### Calculated maximum zone-centre phonon frequency without LO shift and density for crystals that contain titanium

We calculated the maximum zone-centre phonon frequency without LO shift and density for 17 crystals that contain titanium, using PET-OMAD-S in UPET, and collected the results in the table that follows. The mean atomic mass isn't a result of the calculations. It follows directly from the formula.

```json
[
  {"crystal": "TiO2", "structure": "C222_1", "mean atomic mass (u)": 27, "max. phonon at Γ, no LO shift (cm⁻¹)": 995.54, "density (g/cm³)": 1.84},
  {"crystal": "TiO2", "structure": "P3_221", "mean atomic mass (u)": 27, "max. phonon at Γ, no LO shift (cm⁻¹)": 966.92, "density (g/cm³)": 2.26},
  {"crystal": "Ti3Si5C8", "structure": "P-4", "mean atomic mass (u)": 24, "max. phonon at Γ, no LO shift (cm⁻¹)": 802.22, "density (g/cm³)": 3.48},
  {"crystal": "Ti3Al", "structure": "P6_3/mmc", "mean atomic mass (u)": 43, "max. phonon at Γ, no LO shift (cm⁻¹)": 312.12, "density (g/cm³)": 4.39},
  {"crystal": "Ti5Nb", "structure": "Pmm2", "mean atomic mass (u)": 55, "max. phonon at Γ, no LO shift (cm⁻¹)": 217.74, "density (g/cm³)": 5.51},
  {"crystal": "Ti7TaSiC3", "structure": "Cm", "mean atomic mass (u)": 48, "max. phonon at Γ, no LO shift (cm⁻¹)": 677.31, "density (g/cm³)": 5.58},
  {"crystal": "Zr2HfTiSi8", "structure": "Amm2", "mean atomic mass (u)": 53, "max. phonon at Γ, no LO shift (cm⁻¹)": 452.67, "density (g/cm³)": 5.61},
  {"crystal": "Ti3TaSi4", "structure": "Pmmm", "mean atomic mass (u)": 55, "max. phonon at Γ, no LO shift (cm⁻¹)": 393.70, "density (g/cm³)": 6.23},
  {"crystal": "TiWMo2Si8", "structure": "I-4m2", "mean atomic mass (u)": 54, "max. phonon at Γ, no LO shift (cm⁻¹)": 392.18, "density (g/cm³)": 6.69},
  {"crystal": "TiVGe2", "structure": "Cmmm", "mean atomic mass (u)": 61, "max. phonon at Γ, no LO shift (cm⁻¹)": 312.73, "density (g/cm³)": 6.88},
  {"crystal": "TiWO4", "structure": "I-4m2", "mean atomic mass (u)": 49, "max. phonon at Γ, no LO shift (cm⁻¹)": 652.91, "density (g/cm³)": 7.49},
  {"crystal": "Zr2HfTiN2", "structure": "Amm2", "mean atomic mass (u)": 73, "max. phonon at Γ, no LO shift (cm⁻¹)": 592.53, "density (g/cm³)": 8.27},
  {"crystal": "Zr2Hf2Ti3N7", "structure": "R3m", "mean atomic mass (u)": 56, "max. phonon at Γ, no LO shift (cm⁻¹)": 573.44, "density (g/cm³)": 8.73},
  {"crystal": "TiTaCu2", "structure": "P-6m2", "mean atomic mass (u)": 89, "max. phonon at Γ, no LO shift (cm⁻¹)": 234.21, "density (g/cm³)": 10.21},
  {"crystal": "Ti2AlPt2As", "structure": "Pmn2_1", "mean atomic mass (u)": 98, "max. phonon at Γ, no LO shift (cm⁻¹)": 420.63, "density (g/cm³)": 10.56},
  {"crystal": "TiTa", "structure": "Cmmm", "mean atomic mass (u)": 114, "max. phonon at Γ, no LO shift (cm⁻¹)": 186.96, "density (g/cm³)": 11.19},
  {"crystal": "TiW", "structure": "Cmmm", "mean atomic mass (u)": 116, "max. phonon at Γ, no LO shift (cm⁻¹)": 234.56, "density (g/cm³)": 12.32}
]
```

On the whole, the higher the maximum zone-centre phonon frequency without LO shift, the lower the mean atomic mass, as a rule rather than without fail. Compare Zr2HfTiN2 with Ti3Al. The maximum zone-centre phonon frequency without LO shift is higher for Zr2HfTiN2 (592.53 cm⁻¹ against 312.12 cm⁻¹), but the mean atomic mass of Zr2HfTiN2 is higher (73 u against 43 u). The 3 crystals that contain oxygen have a mean maximum zone-centre phonon frequency without LO shift of 871.79 cm⁻¹, while the others average 414.50 cm⁻¹.